Values of maximum atomic spin moment and mean nearest-neighbour distance for 10 crystals of two elements are given below. They were computed with the unnamed plane-wave code using PBE. Mean atomic mass is derived from the formula, not from the calculations.

```
crystal           max. spin moment of an atom (μB)  mean nearest-neighbour distance (Å)  mean atomic mass (u)
Mn4O5 (Cmcm)                                  4.01                                2.013                 33.31
Fe4Ni (R-3m)                                  2.59                                2.524                 56.41
FeCo9 (Amm2)                                  2.50                                2.482                 58.62
CoO (NiAs type)                               2.30                                2.110                 37.47
CrSb2 (I4/mcm)                                2.23                                2.849                 98.51
CoPd (CsCl type)                              2.03                                2.601                 82.68
CoCu (C2/m)                                   1.65                                2.449                 61.24
ReTe2 (Pa-3)                                  0.51                                2.708                147.14
Co2Si (Pnma)                                  0.42                                2.304                 48.65
CoAs (Pnma)                                   0.27                                2.312                 66.93
```

Among the crystals listed, mean nearest-neighbour distance is largest for CrSb2 and smallest for Mn4O5, with 2.849 Å and 2.013 Å respectively. In most cases, the higher the mean atomic mass, the larger the mean nearest-neighbour distance. CoAs and Fe4Ni do not follow this tendency. The mean atomic mass of CoAs is higher (66.93 u vs. 56.41 u), yet its mean nearest-neighbour distance is smaller than that of Fe4Ni (2.312 Å vs. 2.524 Å).